Crystals with the Heusler structure: density and volume per atom

The table lists density and volume per atom for 15 crystals with the Heusler structure. All values were calculated with MACE-MPA-0 in MACE.

```json
[
  {"crystal": "MnGaNi2", "density (g/cm³)": 8.2, "volume per atom (Å³)": 12.3},
  {"crystal": "AlCo2Mo", "density (g/cm³)": 8.0, "volume per atom (Å³)": 12.5},
  {"crystal": "GaNi2Ru", "density (g/cm³)": 9.5, "volume per atom (Å³)": 12.6},
  {"crystal": "TiFe2Sn", "density (g/cm³)": 8.4, "volume per atom (Å³)": 13.8},
  {"crystal": "CoCu2Sn", "density (g/cm³)": 9.1, "volume per atom (Å³)": 14.0},
  {"crystal": "Zn2NiAu", "density (g/cm³)": 11.3, "volume per atom (Å³)": 14.2},
  {"crystal": "MnGaPd2", "density (g/cm³)": 9.4, "volume per atom (Å³)": 15.0},
  {"crystal": "MnGaPt2", "density (g/cm³)": 14.2, "volume per atom (Å³)": 15.1},
  {"crystal": "ScZn2Ru", "density (g/cm³)": 7.5, "volume per atom (Å³)": 15.4},
  {"crystal": "NbAlMo2", "density (g/cm³)": 8.0, "volume per atom (Å³)": 16.3},
  {"crystal": "Ga2AuPd", "density (g/cm³)": 11.2, "volume per atom (Å³)": 16.4},
  {"crystal": "TiHgPt2", "density (g/cm³)": 15.4, "volume per atom (Å³)": 17.2},
  {"crystal": "Au2PdSn", "density (g/cm³)": 13.8, "volume per atom (Å³)": 18.6},
  {"crystal": "YCdAu2", "density (g/cm³)": 11.5, "volume per atom (Å³)": 21.5},
  {"crystal": "Ca2LiGa", "density (g/cm³)": 2.5, "volume per atom (Å³)": 26.2}
]
```

No clear link between volume per atom and density appears here. To find the density, take the mean atomic mass in u, divide by the volume per atom in Å³, and multiply by 1.6605. The unit is then g/cm³.